For 19 crystals that contain manganese, the table gives the elastic constant C13, Poisson's ratio and elastic constant C33 as calculated in MACE 0.3.16 at the MACE-MPA-0 level.

```
crystal	structure	C13 (GPa)	Poisson's ratio	C33 (GPa)
VMnAs2	P-3m1	73	0.15	201
Mn3FeGe4	R3	59	0.23	204
CsMn2B2	I4/mmm	9	0.23	83
NdMn6Si6	P6/mmm	53	0.24	350
Mn2FeNi4Pt	P4mm	121	0.26	247
Mn2TeSe	P-6m2	28	0.28	72
SrMnSi2	I4/mmm	49	0.30	107
Ti2MnFe	P4/mmm	98	0.30	348
MnNi4Cu3	I4/mmm	133	0.30	215
Mn2NiAg	P4/mmm	106	0.32	135
HfMn2SnO6	R3	123	0.33	215
Mn2TeSe	R3m	25	0.34	66
MnFeCoPt	P4mm	182	0.34	224
V2MnCo	P4/mmm	160	0.35	240
Mg2Mn3AlSe8	R-3m	39	0.37	98
Mn2Hg2SeS3	R3m	29	0.38	72
MnZnO2	P3m1	85	0.38	149
Mn3Si	P6_3/mmc	82	0.40	314
MnCu2PbS4	I-42m	51	0.42	55
```

The Poisson's ratio ranges from 0.15 for VMnAs2 to 0.42 for MnCu2PbS4. The elastic constant C33 does not follow the Poisson's ratio in any clear way here.